Table of Debye temperature, Poisson's ratio and density of states near the Fermi level for crystals that contain yttrium

Below are 7 crystals that contain yttrium. Their Debye temperature, Poisson's ratio and density of states near the Fermi level were computed at the PBE level with CP2K.

```
crystal	structure	elastic Debye temperature (K)	Poisson's ratio	DOS within 0.2 eV of the Fermi level (states/eV per atom)
LaYMgOs	F-43m	179.7	0.39	0.68
YSe	rock salt	264.5	0.33	0.50
YAu	CsCl type	212.9	0.33	0.60
YPd2Si2	I4/mmm	360.1	0.32	0.49
Y2GaAg	P4/mmm	261.7	0.29	0.68
YCu	CsCl type	284.6	0.29	0.60
LaYB4C4	P4/m	719.7	0.22	0.19
```

Compare any two crystals in the table. In most cases, the one with the higher Debye temperature has the lower density of states near the Fermi level. Y2GaAg and YAu run against this tendency. Although Y2GaAg has the higher Debye temperature (261.7 K, compared with 212.9 K for YAu), its density of states near the Fermi level of 0.68 states/eV per atom is higher than the 0.60 states/eV per atom of YAu.